**Films with (010) faces: ionisation energy and minimum direct gap**

The table below lists the ionisation energy and minimum direct gap of 11 films with (010) faces, all calculated with revPBE in SIESTA 5.4.2. Before these calculations, the structures had already been relaxed with PBEsol.

```
crystal,crystal structure,film,ionisation energy (eV),minimum direct gap (eV)
Y3AlO6(010),Cm,3.5 Å,4.896,3.26
Li2TiO3(010),C2/c,12.8 Å,6.151,1.94
Si3Ge(010),Cc,"6.7 Å, H-capped",4.191,0.98
Na2LiN3O6(010),Imm2,10.3 Å,4.933,2.49
Pb5Te3Se2(010),C2/m,12.6 Å,4.340,1.01
Al2GaIn3As3P3(010),Cm,18.4 Å,5.034,1.46
CsPbI3(010),Pnma,4.8 Å,5.802,3.30
La2MgTiO6(010),P2_1/c,8.4 Å,5.582,3.12
HfTiO4(010),P2_12_12,10.2 Å,6.461,2.93
Si4GeC3(010),Cm,6.4 Å,4.727,1.11
Ag2Te(010),P2_1/c,6.6 Å,4.626,0.58
```

The minimum direct gap and the ionisation energy broadly move together here. Where the minimum direct gap is larger, the ionisation energy is mostly higher too. Compare Y3AlO6(010) with Li2TiO3(010). Although Y3AlO6(010) has a larger minimum direct gap (3.26 eV versus 1.94 eV), its ionisation energy is lower (4.896 eV versus 6.151 eV).